The values below are calculated, not measured. They give the formation energy and lattice parameter a of 6 crystals of space group Pm that contain hydrogen, from SevenNet-l3i5 runs in SevenNet.

```json
[
  {"crystal": "CdGeH2O4", "formation energy (eV/atom)": -1.228, "a (Å)": 4.682},
  {"crystal": "Zr2Hf2H7O", "formation energy (eV/atom)": -0.756, "a (Å)": 4.931},
  {"crystal": "HfTiH2", "formation energy (eV/atom)": -0.424, "a (Å)": 5.618},
  {"crystal": "ZrHf2Ti3H6", "formation energy (eV/atom)": -0.416, "a (Å)": 5.646},
  {"crystal": "Zr2HfTi3H6", "formation energy (eV/atom)": -0.413, "a (Å)": 5.661},
  {"crystal": "ZrTiH2", "formation energy (eV/atom)": -0.405, "a (Å)": 5.689}
]
```

The lattice parameter a ranges from 4.682 Å for CdGeH2O4 to 5.689 Å for ZrTiH2. Rank the crystals by formation energy, then by lattice parameter a. The two rankings agree completely.